Calculated minimum direct gap, mean nearest-neighbour distance and ionisation energy for films with (11-20) faces

Below are the minimum direct gap, mean nearest-neighbour distance and ionisation energy of 9 films with (11-20) faces. Every value was computed with PBEsol using VASP.

| crystal | crystal structure | film | minimum direct gap (eV) | mean nearest-neighbour distance (Å) | ionisation energy (eV) |
|---|---|---|---|---|---|
| Al2GaSb3(11-20) | – | 9 Å, Sb at the surface | 1.05 | 2.652 | 4.77 |
| LiScS2(11-20) | P-6m2 | 4.3 Å | 2.17 | 2.455 | 5.56 |
| GaInSb2(11-20) | – | 9 Å, Sb at the surface | 1.11 | 2.682 | 4.78 |
| Rb4PdPtC4(11-20) | P-3m1 | 5.3 Å | 0.83 | 2.059 | 1.41 |
| BN(11-20) | wurtzite | 10.2 Å | 4.21 | 1.511 | 6.74 |
| Al2PN(11-20) | R3m | 3.5 Å | 2.81 | 1.927 | 5.92 |
| MgCd2Te2Se(11-20) | P3m1 | 8.9 Å | 1.74 | 2.663 | 5.55 |
| Zn3HgS4(11-20) | P3m1 | 7.7 Å | 1.88 | 2.296 | 5.96 |
| AlSb(11-20) | wurtzite | 10.9 Å | 1.28 | 2.651 | 5.01 |

On the whole, crystals with a larger minimum direct gap also have a higher ionisation energy, though the trend is not strict. This does not hold for LiScS2(11-20) and Zn3HgS4(11-20). The minimum direct gap of LiScS2(11-20) is larger (2.17 eV against 1.88 eV), but its ionisation energy of 5.56 eV is lower than the 5.96 eV of Zn3HgS4(11-20). Of the crystals in the table, 3 contain antimony. Their mean minimum direct gap is 1.15 eV, while that of the others is 2.27 eV. The minimum direct gap is largest for BN(11-20) and smallest for Rb4PdPtC4(11-20), at 4.21 eV and 0.83 eV respectively.